# Calculated density and volume per atom of crystals of space group I-4m2 that contain carbon

The following data cover 11 crystals of space group I-4m2 that contain carbon. Their density and volume per atom were calculated with PBEsol, using GPAW. Mean atomic masses are taken from the formulae and do not come from the calculations.

<table>
<tr><th>crystal</th><th>mean atomic mass (u)</th><th>density (g/cm³)</th><th>volume per atom (Å³)</th></tr>
<tr><td>TaMnC</td><td>83</td><td>11.5</td><td>11.932</td></tr>
<tr><td>TaNb2VC4</td><td>58</td><td>9.2</td><td>10.525</td></tr>
<tr><td>NbMnC</td><td>53</td><td>7.4</td><td>12.025</td></tr>
<tr><td>Sn2CO2</td><td>56</td><td>6.6</td><td>14.225</td></tr>
<tr><td>VMnC</td><td>39</td><td>6.5</td><td>9.967</td></tr>
<tr><td>GeSn3C2</td><td>75</td><td>6.4</td><td>19.489</td></tr>
<tr><td>Ge4SnC</td><td>70</td><td>5.7</td><td>20.505</td></tr>
<tr><td>Si2Ge2SnC</td><td>55</td><td>4.9</td><td>18.929</td></tr>
<tr><td>Ti4CN</td><td>36</td><td>4.7</td><td>12.723</td></tr>
<tr><td>Si4SnC5</td><td>29</td><td>4.3</td><td>11.368</td></tr>
<tr><td>Si12GeC3</td><td>28</td><td>2.9</td><td>16.115</td></tr>
</table>

The values of density span the interval between Si12GeC3, with 2.9 g/cm³, and TaMnC, with 11.5 g/cm³. On the whole, a higher density goes with a higher mean atomic mass. The tendency does not hold for NbMnC and Ge4SnC. Here the crystal with the higher density, NbMnC (7.4 g/cm³ against 5.7 g/cm³), has the lower mean atomic mass (53 u against 70 u). The lower density of Ge4SnC compared with NbMnC, despite its heavier atoms, comes from its larger volume per atom, 20.505 Å³ as opposed to 12.025 Å³. Density is mean atomic mass over volume per atom. Another exception is found for TaNb2VC4 and GeSn3C2. Of the two, TaNb2VC4 has the higher density, at 9.2 g/cm³ against 6.4 g/cm³, but its mean atomic mass (58 u) is lower than that of GeSn3C2 (75 u). GeSn3C2 is less dense than TaNb2VC4 even though its atoms weigh more on average. Each atom occupies more space (19.489 Å³ compared with 10.525 Å³), and as density is the mean atomic mass over the volume per atom, this is what decides it. Down the group the density increases without interruption (VMnC 6.5 g/cm³, NbMnC 7.4 g/cm³, TaMnC 11.5 g/cm³). With densities of 6.5 g/cm³ and 6.4 g/cm³, VMnC and GeSn3C2 are hardly distinguishable by density, yet the mean atomic mass is 39 u for the one and 75 u for the other.